Summary of minimum direct gap, ionisation energy and electron affinity in films with (11-20) faces

For 8 films with (11-20) faces, minimum direct gap, ionisation energy and electron affinity were calculated with revPBE+D3(BJ) in VASP 6.6.1 and are tabulated below. All crystal structures had been relaxed with PBEsol before these calculations.

```
crystal            crystal structure    film  minimum direct gap (eV)  ionisation energy (eV)  electron affinity (eV)
CaLiGaAs2(11-20)                P3m1   8.3 Å                      0.7                   4.021                    3.30
GaInN2(11-20)                   P3m1  10.1 Å                      0.8                   5.211                    4.40
KHgSb(11-20)                P6_3/mmc   9.6 Å                      0.8                   3.795                    2.96
Li2AlAuAs2(11-20)                R3m   8.5 Å                      0.9                   3.946                    3.34
GaInP2(11-20)                   P3m1   8.0 Å                      1.9                   5.338                    3.60
Al4SbAsP2(11-20)                 R3m   4.0 Å                      2.0                   5.581                    3.62
AlAuTe2(11-20)                   R3m   4.5 Å                      2.0                   5.370                    3.35
Ca2BrCl3(11-20)                P-6m2  11.8 Å                      4.3                   6.170                    1.84
```

GaInN2(11-20) shows the largest electron affinity here (4.40 eV), while Ca2BrCl3(11-20) shows the smallest (1.84 eV). Sorting by the ionisation energy gives no clear trend in the electron affinity. The 3 crystals that contain gallium have a mean electron affinity of 3.77 eV, the others one of 3.02 eV.